Computed formation energy, mean nearest-neighbour distance and density across crystals of three elements

For 12 crystals of three elements, we calculated formation energy, mean nearest-neighbour distance and density with r2SCAN, using VASP. The results are given in the following table. The mean atomic mass requires no calculation of the crystal. It is obtained from the formula alone.

| crystal | structure | formation energy (eV/atom) | mean atomic mass (u) | mean nearest-neighbour distance (Å) | density (g/cm³) |
|---|---|---|---|---|---|
| NaBO2 | I-42d | −2.40 | 16.45 | 1.6866 | 3.236 |
| Al4TeS3 | Pm-3m | −0.37 | 41.46 | 2.6878 | 3.546 |
| GeSnO4 | Pnc2 | −1.82 | 42.56 | 1.8941 | 6.705 |
| CsCdH3 | cubic perovskite | −0.06 | 49.67 | 2.3292 | 5.179 |
| GaSb3N4 | P3m1 | 0.38 | 61.38 | 2.0711 | 5.367 |
| Lu2MgO4 | I4/mmm | −3.35 | 62.61 | 2.0033 | 9.054 |
| BaTaO3 | P6_3/mmc | −3.13 | 73.26 | 2.2021 | 8.582 |
| Ba3SnO4 | Amm2 | −2.50 | 74.34 | 2.4276 | 6.106 |
| TaRuP | half-Heusler | −0.61 | 104.33 | 2.5225 | 10.516 |
| CdPb3S4 | Pm-3m | −0.63 | 107.78 | 2.9304 | 7.112 |
| CuPdSn8 | C222 | −0.01 | 111.96 | 2.7806 | 7.729 |
| Hf5NbC3 | P31m | −0.75 | 113.49 | 2.2423 | 11.825 |

There is a general tendency for the density to be higher in crystals whose mean atomic mass is higher. Not every pair follows the rule. For CdPb3S4 the mean atomic mass is 107.78 u and for Lu2MgO4 it is 62.61 u, yet the density of CdPb3S4 (7.112 g/cm³) is lower than that of Lu2MgO4 (9.054 g/cm³). The lower density of CdPb3S4 comes entirely from the room its atoms occupy. Its volume per atom is 25.16 Å³, whereas that of Lu2MgO4 is 11.48 Å³, and this more than offsets the heavier atoms of CdPb3S4, because density is mean atomic mass divided by volume per atom. The highest density in the table belongs to Hf5NbC3, at 11.825 g/cm³, and the lowest to NaBO2, at 3.236 g/cm³.